## Volume per atom and elastic constant C33 of crystals of space group P-6

The data set covers 18 crystals of space group P-6. For each of them it gives the volume per atom and elastic constant C33, calculated with SevenNet-0 using SevenNet.

| crystal | volume per atom (Å³) | C33 (GPa) |
|---|---|---|
| Hf3Ge3N8 | 14.898 | 254.6 |
| TiTa2Nb2MoN6 | 11.457 | 424.2 |
| LaSmCl6 | 26.357 | 66.4 |
| Hf3TaW2N6 | 11.682 | 473.9 |
| TaNbN2 | 11.698 | 518.3 |
| HfWN2 | 11.523 | 529.4 |
| Ta5NbN6 | 11.598 | 558.6 |
| Ti3Ir3Si2Ge | 15.019 | 227.3 |
| MgAuPt4 | 16.135 | 243.5 |
| Ba2CuS3 | 35.555 | 37.8 |
| Ge3Sn3N8 | 14.906 | 251.4 |
| Ta5NbC6 | 12.173 | 507.9 |
| Ba2MgS3 | 38.891 | 40.3 |
| TaNbC2 | 12.251 | 486.8 |
| Hf2Ru2AsP | 15.865 | 230.2 |
| Ti3Co3SiGe2 | 13.553 | 241.7 |
| Ta3Co3SiGe2 | 13.973 | 234.8 |
| Ti3Pt3Si2Ge | 15.504 | 187.4 |

Of all entries, Ta5NbN6 has the highest elastic constant C33 (558.6 GPa) and Ba2CuS3 the lowest (37.8 GPa). Crystals with a larger volume per atom mostly have a lower elastic constant C33, though not every pair follows this. Not every pair follows this. TaNbN2 has a larger volume per atom than TiTa2Nb2MoN6, 11.698 Å³ against 11.457 Å³, yet its elastic constant C33 is higher: 518.3 GPa against 424.2 GPa. A mean elastic constant C33 of 499.2 GPa is found for the 5 crystals that contain niobium, and one of 232.2 GPa for all others.